# Computed density, formation energy and mean nearest-neighbour distance of crystals of space group P6_3/mmc that contain phosphorus

We calculated the density, formation energy and mean nearest-neighbour distance of 8 crystals of space group P6_3/mmc that contain phosphorus. The method was PET-OMat-S, and the program was UPET 0.3.1. The results fill the table below. No calculation went into the mean atomic mass. The formula determines it.

| crystal | density (g/cm³) | mean atomic mass (u) | formation energy (eV/atom) | mean nearest-neighbour distance (Å) |
|---|---|---|---|---|
| Na3P | 1.76 | 25.0 | −0.3506 | 2.890 |
| NiMoP2 | 6.64 | 54.1 | −0.5743 | 2.347 |
| Nb2PN | 7.03 | 57.7 | −0.8775 | 2.312 |
| SnP | 4.71 | 74.8 | 0.0477 | 2.710 |
| ReP2 | 8.63 | 82.7 | 0.2249 | 2.394 |
| Ba3NaP | 2.81 | 93.2 | −0.4703 | 3.399 |
| HfP | 9.64 | 104.7 | −1.3074 | 2.592 |
| WP | 9.89 | 107.4 | 0.2822 | 2.373 |

The mean atomic mass and the formation energy show no clear link in this table. WP has the highest formation energy in the table, at 0.2822 eV/atom. HfP has the lowest, at −1.3074 eV/atom.